### The maximum zone-centre phonon frequency without LO shift and elastic constant C12 of crystals of four elements

This table gives calculated values of the maximum zone-centre phonon frequency without LO shift and elastic constant C12 for 11 crystals of four elements. The calculations were carried out with PET-OMAD-S in UPET.

| crystal | structure | max. phonon at Γ, no LO shift (cm⁻¹) | C12 (GPa) |
|---|---|---|---|
| MgZnAgSn | F-43m | 181 | 76 |
| GaIn4SbAs4 | I-4m2 | 232 | 26 |
| Li2NbSbSe6 | R-3 | 324 | 19 |
| AlGaHgTe4 | I-4 | 326 | 18 |
| MgHg2SeS2 | I-4m2 | 340 | 36 |
| Al2GaP2N | I-4m2 | 500 | 49 |
| Nb4PC2S | P-6m2 | 613 | 117 |
| MgZr2N3Cl | P4/mmm | 657 | 81 |
| Zr2VCN2 | I4mm | 670 | 185 |
| Al3In3P2N4 | P3m1 | 734 | 88 |
| B5As2P2N | R3m | 975 | 156 |

Among the crystals in the table, B5As2P2N has the highest maximum zone-centre phonon frequency without LO shift, at 975 cm⁻¹, and MgZnAgSn the lowest, at 181 cm⁻¹. A higher maximum zone-centre phonon frequency without LO shift usually goes together with a higher elastic constant C12 in this table.

Not every pair follows this rule. With 326 cm⁻¹ against 181 cm⁻¹, AlGaHgTe4 has a higher maximum zone-centre phonon frequency without LO shift than MgZnAgSn, but its elastic constant C12 is lower: 18 GPa compared with 76 GPa. Of the crystals listed, 5 contain nitrogen. Their mean maximum zone-centre phonon frequency without LO shift is 707 cm⁻¹, while the mean for all others is 336 cm⁻¹.